Results for point defects in crystals that contain nickel: maximum atomic spin moment, defect formation energy and density of states near the Fermi level

In the table, calculated values of the maximum atomic spin moment, defect formation energy and density of states near the Fermi level are given for 15 point defects in crystals that contain nickel. The calculations were performed with the unnamed plane-wave code at the PBE level.

| crystal | crystal structure | defect | max. spin moment of an atom (μB) | defect formation energy (eV) | DOS within 0.4 eV of the Fermi level (states/eV per atom) |
|---|---|---|---|---|---|
| Ni2PdPt | Pmmm | Pt vacancy, cell of 31 atoms | 0.85 | 1.72 | 1.48 |
| Fe3CoNi8 | Cmmm | Ni vacancy (site 2 of 3), cell of 23 atoms | 2.93 | 1.72 | 0.82 |
| Fe6Co5Ni | Pmmm | Co vacancy (site 1 of 3), cell of 23 atoms | 2.84 | 1.51 | 0.80 |
| Ni3W2Si | P6_3/mmc | Si-on-Ni antisite, cell of 36 atoms | 0.22 | -0.96 | 0.79 |
| Fe3CoNi3Pt5 | P2/m | Pt-on-Ni antisite (next to 1 Co, 4 Fe and 7 Pt), cell of 24 atoms | 3.15 | 0.15 | 0.86 |
| FeCoNiPt | P4/mmm | Ni-on-Pt antisite, cell of 32 atoms | 2.89 | 0.16 | 0.84 |
| FeNiPt | Cm | Ni vacancy (next to 3 Fe, 3 Ni and 6 Pt), cell of 35 atoms | 2.97 | 1.43 | 0.99 |
| NiPt3 | Cu3Au type | Pt-on-Ni antisite, cell of 32 atoms | 0.90 | 0.13 | 1.46 |
| YNi5 | P6/mmm | Y-on-Ni antisite (6-fold site), cell of 36 atoms | 0.29 | 3.33 | 1.04 |
| Al2CoNi | P4/mmm | Ni vacancy, cell of 31 atoms | 0.56 | 1.11 | 0.46 |
| Fe3Ni2 | C2/m | O interstitial, cell of 31 atoms | 2.67 | -0.55 | 0.94 |
| Ni3Pt | Cu3Au type | Ni vacancy, cell of 31 atoms | 0.86 | 1.34 | 1.52 |
| NiPt | P4/mmm | H interstitial, cell of 33 atoms | 0.75 | 0.26 | 1.39 |
| Fe2Ni2PdPt3 | Cmmm | Fe-on-Pd antisite, cell of 32 atoms | 3.22 | -0.05 | 0.88 |
| CoNiPt | P3m1 | Co-on-Ni antisite, cell of 27 atoms | 1.94 | -0.04 | 1.17 |

No clear relation between the defect formation energy and the density of states near the Fermi level is apparent in this table. Neutral defects are considered, with energies referred to exchange of atoms with the pure elements.